**Table of crystals of space group I-4m2 with estimated Vickers hardness, formation energy, minimum optical phonon frequency and Debye temperature**

This table covers 7 crystals of space group I-4m2. For each crystal it gives the estimated Vickers hardness, formation energy, minimum optical phonon frequency and Debye temperature. The values come from calculations with PET-OMat-S in UPET 0.3.1.

| crystal | estimated Vickers hardness (GPa) | formation energy (eV/atom) | min. optical phonon at Γ (cm⁻¹) | elastic Debye temperature (K) |
|---|---|---|---|---|
| In2BP3 | 5.8 | 0.0454 | 57 | 354 |
| AlGa2In2P5 | 5.9 | −0.3706 | 58 | 364 |
| Ga2BP3 | 9.6 | −0.2264 | 97 | 517 |
| AlGa2P2N | 8.6 | −0.3443 | 115 | 491 |
| Al3P2N | 9.1 | −0.6781 | 127 | 623 |
| Ga3B2N5 | 21.2 | −0.4844 | 128 | 801 |
| Al3PN2 | 11.2 | −0.9410 | 197 | 706 |

The highest formation energy in the table belongs to In2BP3, at 0.0454 eV/atom. The lowest belongs to Al3PN2, at −0.9410 eV/atom. The minimum optical phonon frequency and the formation energy tend to move in opposite directions. There may be exceptions. Not every pair follows the trend. For Ga2BP3, the minimum optical phonon frequency is 97 cm⁻¹ and the formation energy is −0.2264 eV/atom. For AlGa2In2P5, they are 58 cm⁻¹ and −0.3706 eV/atom. So Ga2BP3 has the higher minimum optical phonon frequency but the higher formation energy. In2BP3 (57 cm⁻¹) and AlGa2In2P5 (58 cm⁻¹) are close in minimum optical phonon frequency. In formation energy they are far apart, at 0.0454 eV/atom and −0.3706 eV/atom. Group the crystals by whether they contain nitrogen. There are 4 that do, with a mean formation energy of −0.6119 eV/atom. The others have a mean formation energy of −0.1839 eV/atom.